This screening covers 8 crystals that contain titanium. For each crystal, the volume per atom and effective hole mass were computed at the LDA+U level using SIESTA.

| crystal | volume per atom (Å³) | hole mass (mₑ) |
|---|---|---|
| TiMn2SnO6 (R3) | 11.09 | 2.124 |
| MgTiO3 (R3c) | 10.05 | 1.690 |
| TiSiSn2O8 (P-1) | 10.45 | 1.664 |
| BaCaTiO4 (I4mm) | 13.45 | 1.361 |
| Ba3Ti2SnO9 (Cmmm) | 12.95 | 1.110 |
| BaTiPbO4 (I4mm) | 14.21 | 0.699 |
| ZrTiSn2O6 (P4mm) | 13.08 | 0.463 |
| ZrTiSnPbO6 (Pmm2) | 13.13 | 0.461 |

Of all crystals listed, BaTiPbO4 has the largest volume per atom (14.21 Å³). MgTiO3 has the smallest volume per atom (10.05 Å³). Crystals with a larger volume per atom tend to have a smaller effective hole mass. The trend is not strict.

An example against the trend is BaCaTiO4. Its volume per atom of 13.45 Å³ exceeds the 13.08 Å³ of ZrTiSn2O6. Its effective hole mass of 1.361 mₑ is nonetheless larger than that of ZrTiSn2O6, which is 0.463 mₑ. The tendency also fails for BaTiPbO4 compared with ZrTiSnPbO6. The volume per atom is 14.21 Å³ for BaTiPbO4 and 13.13 Å³ for ZrTiSnPbO6, so BaTiPbO4 has the larger volume per atom. The effective hole mass is 0.699 mₑ for BaTiPbO4 and 0.461 mₑ for ZrTiSnPbO6, so that of BaTiPbO4 is larger. The mean volume per atom is 13.54 Å³ for the 3 crystals that contain barium. It is 11.56 Å³ for all other crystals listed.